**Minimum direct gap, electron affinity and mean nearest-neighbour distance for a set of films that contain mercury**

Listed below are 13 films that contain mercury with their minimum direct gap, electron affinity and mean nearest-neighbour distance. These are calculated values, obtained with PBEsol in VASP.

```
crystal          crystal structure                    film  minimum direct gap (eV)  electron affinity (eV)  mean nearest-neighbour distance (Å)
MgHgO2(11-20)                 P3m1                   8.4 Å                      1.0                   5.097                                1.987
HgTe(10-10)                 P3_121                   6.5 Å                      0.6                   4.428                                2.740
Mg2ZnHgSe4(010)                 Cm                  10.5 Å                      1.7                   4.230                                2.489
MgZn3Hg2O6(100)                 C2                   5.1 Å                      1.9                   4.168                                1.907
CdHgS2(100)                 Pca2_1                   3.6 Å                      1.4                   4.133                                2.450
CdHgTeS(11-20)                   –  8 Å, Te at the surface                      1.4                   4.016                                2.573
ZnHgS2(11-20)                  R3m                   4.0 Å                      1.9                   4.004                                2.305
MgHgTe2(11-20)                 R3m                   6.9 Å                      1.3                   3.979                                2.759
MgBeHgS3(11-20)               P3m1                   7.7 Å                      2.0                   3.874                                2.239
ZnHgSe2(11-20)                P3m1                   4.1 Å                      2.0                   3.817                                2.421
MgZnHgS3(11-20)               P3m1                   4.0 Å                      2.8                   3.594                                2.285
KHgSb(11-20)              P6_3/mmc                   9.6 Å                      0.8                   3.153                                2.943
K4HgP2(11-20)                 R-3m                  11.2 Å                      0.7                   2.063                                2.831
```

- There is a general tendency for the minimum direct gap to be smaller where the mean nearest-neighbour distance is larger.
- For Mg2ZnHgSe4(010) and MgHgO2(11-20) the tendency is reversed. The mean nearest-neighbour distance is 2.489 Å for Mg2ZnHgSe4(010) and 1.987 Å for MgHgO2(11-20), while the minimum direct gap is 1.7 eV and 1.0 eV, so that the minimum direct gap of Mg2ZnHgSe4(010) is larger despite its larger mean nearest-neighbour distance.
- The 5 crystals that contain zinc have a mean minimum direct gap of 2.1 eV, the others one of 1.1 eV.